Crystals of space group P6_3mc that contain carbon: elastic constant C11, lattice parameter a, density and maximum zone-centre phonon frequency without LO shift

The table below gathers 10 crystals of space group P6_3mc that contain carbon and gives their elastic constant C11, lattice parameter a, density and maximum zone-centre phonon frequency without LO shift, all calculated with PET-OMAD-S in UPET.

```
crystal,C11 (GPa),a (Å),density (g/cm³),"max. phonon at Γ, no LO shift (cm⁻¹)"
NbInC2,222,3.58,6.38,805
ScTaInC,229,3.20,9.02,605
TaInC2,232,3.56,8.81,817
NbAlC2,257,3.44,4.58,780
TaGaC2,279,3.40,8.53,806
MoSiC2,318,3.08,5.37,782
TiSiC2,320,3.20,3.57,785
NbSiC2,324,3.21,4.93,717
VSiC2,374,3.11,3.94,758
SiC,469,3.08,3.22,910
```

The maximum zone-centre phonon frequency without LO shift spans a range from 605 cm⁻¹ for ScTaInC up to 910 cm⁻¹ for SiC. Knowing the maximum zone-centre phonon frequency without LO shift of a crystal here says little about its lattice parameter a, as the two do not follow each other in any clear way.